## Table of mean nearest-neighbour distance and lattice parameter c for crystals of space group Pnnm

For 10 crystals of space group Pnnm, mean nearest-neighbour distance and lattice parameter c were computed with r2SCAN+D3(BJ)-ATM, using the unnamed plane-wave code, and are collected below. The mean atomic mass follows from the formula alone and is not an output of the runs.

```
crystal,mean nearest-neighbour distance (Å),c (Å),mean atomic mass (u)
SrCl2,2.886,4.4623,53
Cs2O,2.823,4.2891,94
La4Te3N2,2.694,4.2045,107
CaCl2,2.732,4.1315,37
La4Se3N2,2.610,4.1176,91
GaTeCl,2.334,4.0957,78
La4S3N2,2.558,4.0865,76
InS,2.520,3.9547,73
La4N2O3,2.403,3.7039,70
MgCl2,2.481,3.6875,32
```

Of all entries, SrCl2 comes out with the largest mean nearest-neighbour distance (2.886 Å) and GaTeCl with the smallest mean nearest-neighbour distance (2.334 Å). Sorting by mean nearest-neighbour distance roughly sorts by lattice parameter c as well, with a larger mean nearest-neighbour distance usually meaning a larger lattice parameter c. Not every pair follows the tendency. The mean nearest-neighbour distance of InS is larger than that of GaTeCl (2.520 Å versus 2.334 Å), while its lattice parameter c of 3.9547 Å is smaller than the 4.0957 Å of GaTeCl. Each step down the group increases the mean nearest-neighbour distance, as the series MgCl2 2.481 Å, CaCl2 2.732 Å, SrCl2 2.886 Å shows.